For 9 crystals of the CsCl type that contain selenium, volumes per atom were calculated with PBE using the unnamed plane-wave code. The results are tabulated below. The mean atomic mass is not a calculated result but follows from the formula.

```
crystal,mean atomic mass (u),volume per atom (Å³)
SeO,47.48,12.5
CaSe,59.52,24.3
TiSe,63.42,16.4
ZnSe,72.18,18.6
MoSe,87.46,15.6
InSe,96.90,24.0
SnSe,98.84,24.9
LaSe,108.94,25.6
PbSe,143.09,27.1
```

A higher mean atomic mass generally goes with a larger volume per atom in this set. Against this tendency, MoSe has a higher mean atomic mass than CaSe (87.46 u against 59.52 u) and still a smaller volume per atom (15.6 Å³ against 24.3 Å³). The volume per atom is largest for PbSe, at 27.1 Å³, and smallest for SeO, at 12.5 Å³.